**Calculated volume per atom, band gap and density of crystals that contain phosphorus**

The table below lists the volume per atom, band gap and density of 7 crystals that contain phosphorus, all calculated with SCAN0 in VASP.

| crystal | structure | volume per atom (Å³) | band gap (eV) | density (g/cm³) |
|---|---|---|---|---|
| AgAu2PSe4 | I-42m | 23.96 | 1.2 | 7.351 |
| Li2AgPSe4 | I-42m | 22.83 | 3.4 | 4.261 |
| CdGeP2 | I-42d | 22.06 | 2.6 | 4.647 |
| Cu2AgPSe4 | I-42m | 21.51 | 2.4 | 5.614 |
| Be2SiGeAs2P2 | P1 | 17.80 | 2.2 | 3.855 |
| Be2SiGeP4 | I-4 | 16.76 | 2.4 | 3.005 |
| BP | zinc blende | 11.43 | 2.8 | 3.034 |

The volume per atom is largest for AgAu2PSe4, at 23.96 Å³, and smallest for BP, at 11.43 Å³. In most cases a larger volume per atom goes with a higher density.

Li2AgPSe4 and Cu2AgPSe4 are a case where the tendency fails, since Li2AgPSe4 has the larger volume per atom (22.83 Å³ compared with 21.51 Å³) but a density that is lower (4.261 g/cm³ compared with 5.614 g/cm³). The density of a crystal can be found by dividing its mean atomic mass by its volume per atom. If the mass is in u and the volume in Å³, the result is multiplied by 1.6605 to convert it to g/cm³. The mean volume per atom is 22.77 Å³ for the 3 crystals that contain selenium and 17.01 Å³ for all the others.